For 7 films with (001) faces that contain hydrogen, we calculated the surface energy, minimum direct gap and ionisation energy with r2SCAN, using VASP. The results are collected in the table.

```
crystal,crystal structure,film,surface energy (J/m²),minimum direct gap (eV),ionisation energy (eV)
Li4HN(001),I4_1/a,7.4 Å,0.89,1.4,2.4
Li4PH(001),I4_1/a,6.0 Å,0.73,2.0,3.5
SrH2(001),Pnma,18.0 Å,0.61,3.7,4.6
LiH(001),rock salt,4.0 Å,0.38,4.4,4.3
Cs3HF2(001),Immm,6.4 Å,0.33,3.6,3.7
NaH(001),rock salt,21.5 Å,0.26,4.3,4.4
NaHS(001),P2_1/m,11.6 Å,0.22,4.0,5.5
```

The ionisation energy ranges from 2.4 eV for Li4HN(001) to 5.5 eV for NaHS(001). If you compare the ionisation energy and the surface energy column, you will see that a higher ionisation energy mostly goes with a lower surface energy.

SrH2(001) and Cs3HF2(001) go against this tendency. The ionisation energy is 4.6 eV for SrH2(001) and 3.7 eV for Cs3HF2(001), so it is higher for SrH2(001), but the surface energy of SrH2(001) is higher: 0.61 J/m² compared with 0.33 J/m². Averaged over the 3 crystals that contain lithium, the ionisation energy comes to 3.4 eV. The other crystals average 4.5 eV.